# Computed maximum zone-centre phonon frequency without LO shift, minimum optical phonon frequency and formation energy for crystals of space group Imm2

All entries are calculated values: the maximum zone-centre phonon frequency without LO shift, minimum optical phonon frequency and formation energy of 13 crystals of space group Imm2, computed with SevenNet-l3i5 using SevenNet.

| crystal | max. phonon at Γ, no LO shift (cm⁻¹) | min. optical phonon at Γ (cm⁻¹) | formation energy (eV/atom) |
|---|---|---|---|
| ZrHfNb2WN5 | 530.94 | -95.0 | -1.082 |
| YScAlN3 | 626.92 | -216.4 | -1.448 |
| SrCaRu2O6 | 560.00 | 30.9 | -1.766 |
| Ca2MgPdPt | 268.58 | 73.0 | -0.781 |
| Mg2Hg3Se5 | 261.60 | 24.0 | -0.598 |
| CoNiPt | 228.18 | 133.5 | -0.052 |
| Mg2Hg3O5 | 485.58 | 19.4 | -1.119 |
| TaVN2 | 531.33 | 109.1 | -1.078 |
| Mg7Te2Se2S3 | 341.67 | 36.8 | -1.190 |
| Mg2Hg3S5 | 328.79 | 25.7 | -0.630 |
| LuScAl2O6 | 728.71 | 11.8 | -3.254 |
| HfGa2Cu2SnO8 | 685.08 | 56.3 | -1.604 |
| Al2Ga2InP5 | 397.25 | 74.0 | -0.466 |

Formation energy and maximum zone-centre phonon frequency without LO shift are negatively correlated in this set: crystals whose formation energy is higher mostly have a lower maximum zone-centre phonon frequency without LO shift. Compared with Mg7Te2Se2S3, TaVN2 combines a higher formation energy (-1.078 eV/atom versus -1.190 eV/atom) with a higher maximum zone-centre phonon frequency without LO shift (531.33 cm⁻¹ versus 341.67 cm⁻¹), contrary to the tendency stated above. Al2Ga2InP5 and Ca2MgPdPt form another such case. With -0.466 eV/atom, Al2Ga2InP5 has a higher formation energy than Ca2MgPdPt with -0.781 eV/atom, but its maximum zone-centre phonon frequency without LO shift is higher, at 397.25 cm⁻¹ against 268.58 cm⁻¹. The highest formation energy in the table belongs to CoNiPt (-0.052 eV/atom), the lowest formation energy to LuScAl2O6 (-3.254 eV/atom). Where the table gives a negative phonon frequency, the frequency is imaginary. The corresponding structure is therefore not stable in this form.